### Crystals of space group Pmmn compared by Fermi velocity, bulk modulus and transverse speed of sound

None of the values in this table are measured. The Fermi velocity, bulk modulus and transverse speed of sound of these 7 crystals of space group Pmmn come from PBEsol calculations carried out in VASP.

| crystal | mean Fermi velocity (×10⁵ m/s) | bulk modulus (GPa) | transverse speed of sound (km/s) |
|---|---|---|---|
| NiSi | 5.9 | 188.44 | 3.497 |
| AlCu | 8.3 | 121.40 | 2.978 |
| CoCu | 3.1 | 193.02 | 2.911 |
| PdSi | 7.2 | 175.14 | 2.587 |
| AlAg | 9.4 | 106.52 | 2.452 |
| CuIr | 2.8 | 244.75 | 2.394 |
| CuAg | 9.8 | 134.97 | 1.869 |

In most cases, going to a crystal with a higher bulk modulus brings a lower Fermi velocity. CuAg and AlCu run against this: CuAg has the higher bulk modulus (134.97 GPa against 121.40 GPa), yet its Fermi velocity is higher (9.8 ×10⁵ m/s against 8.3 ×10⁵ m/s). If we sort the table by Fermi velocity, CuAg comes out on top with 9.8 ×10⁵ m/s and CuIr at the bottom with 2.8 ×10⁵ m/s.